Calculations with PBEsol in CP2K 2026.2 supply the formation energies of 21 crystals of space group R3m that contain carbon, and these values make up the table below. The mean atomic mass is given for reference. It is determined by the formula rather than by the calculations.

| crystal | mean atomic mass (u) | formation energy (eV/atom) |
|---|---|---|
| Hf5Ge2SnC2 | 118 | -0.15 |
| TaC | 96 | 0.26 |
| Nb5Ge2SnC2 | 75 | 0.24 |
| Si3Ge3Pb2C2 | 74 | 0.54 |
| Zr2Hf2C3N | 74 | -1.33 |
| TaVSiC | 68 | -0.47 |
| SnC | 65 | 0.95 |
| HfVCN | 64 | -1.19 |
| TaSi4Ge4C | 60 | 0.41 |
| HfSi4Ge4C | 59 | 0.36 |
| WSiC2 | 59 | 0.29 |
| Si3Ge2PbC2 | 58 | 0.21 |
| HfSi3Ge2C2 | 54 | 0.08 |
| TiNbC | 51 | -0.61 |
| Zr2Si3Ge3C2 | 51 | 0.22 |
| Si5Ge4C | 44 | 0.29 |
| ZrSi3Ge2C2 | 43 | 0.08 |
| TiVCN | 31 | -1.22 |
| TiC | 30 | 0.01 |
| Si5GeC4 | 26 | 0.00 |
| Si5C3 | 22 | 0.14 |

No consistent connection between the mean atomic mass and the formation energy can be discerned in these data. Grouping the table, we obtain a mean formation energy of -1.25 eV/atom for the 3 crystals that contain nitrogen and of 0.16 eV/atom for all others.